I computed volume per atom, density of states near the Fermi level and density for 11 crystals of space group P2/m with r2SCAN, using VASP. The results are in the table.

\begin{tabular}{lrrr}
\hline
crystal & volume per atom (Å³) & DOS within 0.2 eV of the Fermi level (states/eV per atom) & density (g/cm³) \\
\hline
TiNb7 & 17.84 & 1.399 & 8.123 \\
TiRe7 & 14.84 & 0.822 & 18.899 \\
AlWMo2 & 15.52 & 0.636 & 10.773 \\
VMo3N4 & 9.68 & 0.512 & 8.467 \\
Ta2S5 & 24.63 & 0.493 & 5.029 \\
WMo3N4 & 10.03 & 0.442 & 10.919 \\
PtSnTe4 & 28.70 & 0.415 & 7.947 \\
Th3B2C3 & 16.20 & 0.310 & 9.660 \\
HfTa2NbC4 & 11.45 & 0.303 & 12.350 \\
Al6Cu2Rh & 16.22 & 0.300 & 4.457 \\
Al3InAs4 & 19.47 & 0.220 & 5.282 \\
\hline
\end{tabular}

Of all entries, PtSnTe4 has the largest volume per atom (28.70 Å³) and VMo3N4 the smallest (9.68 Å³). Where the volume per atom is larger, the density is mostly lower. One exception: TiRe7 has a larger volume per atom than VMo3N4, 14.84 Å³ against 9.68 Å³, but its density is higher, 18.899 g/cm³ against 8.467 g/cm³. The larger volume per atom of TiRe7 does not make it the less dense of the two. The mean atomic mass is 168.9 u for TiRe7 and 49.4 u for VMo3N4, and this heavier mass is what makes TiRe7 denser. I see one more departure in PtSnTe4 and Al6Cu2Rh. Although PtSnTe4 has the larger volume per atom at 28.70 Å³ (Al6Cu2Rh: 16.22 Å³), the density of PtSnTe4 is higher, at 7.947 g/cm³ compared with 4.457 g/cm³ for Al6Cu2Rh. Heavier atoms explain the result. PtSnTe4 takes up more volume per atom than Al6Cu2Rh, but its mean atomic mass of 137.4 u against 43.5 u makes it the denser of the two. Averaged over the 3 crystals that contain molybdenum, the volume per atom is 11.74 Å³. For the others it is 18.67 Å³.